**Table of calculated volume per atom and density for crystals that contain antimony**

Listed below are the volume per atom and density of 17 crystals that contain antimony, as calculated with LDA using VASP. Unlike the other columns, the mean atomic mass is not obtained from the calculations but from the formula of each crystal.

```
crystal,structure,volume per atom (Å³),mean atomic mass (u),density (g/cm³)
Cu3SbS4,I-42m,18.4,55,5.0
ReSb,rock salt,19.4,154,13.2
RuSb2,Pnnm,20.7,115,9.2
PdSb2,Pa-3,22.0,117,8.8
GaSb,I-4m2,22.3,96,7.1
Hf2Sb,P4/mmm,23.9,160,11.1
SbAs,R3m,24.5,98,6.7
InSb,P4/mmm,27.4,118,7.2
GaSb,wurtzite,27.7,96,5.7
YSb,rock salt,27.9,105,6.3
Cs2AgSbCl6,Fm-3m,28.0,71,4.2
Ca3SbP,Pm-3m,29.1,55,3.1
LaSbTe,P4/nmm,29.4,129,7.3
MgSiSb2,R3m,29.6,74,4.2
In2SbAs,Cm,30.3,107,5.8
Cs2AgSbBr6,Fm-3m,32.4,97,5.0
LaSb,P6_3/mmc,40.6,130,5.3
```

In general, a higher mean atomic mass is accompanied by a higher density. Counter to this tendency, the density of LaSb (5.3 g/cm³) is lower than that of GaSb (I-4m2) (7.1 g/cm³), even though the mean atomic mass of LaSb is higher (130 u vs 96 u). LaSb is less dense than GaSb (I-4m2) even though its atoms are heavier on average. This follows from the volume per atom, which is 40.6 Å³ for LaSb and 22.3 Å³ for GaSb (I-4m2). The highest density in the table is found for ReSb, at 13.2 g/cm³, and the lowest for Ca3SbP, at 3.1 g/cm³.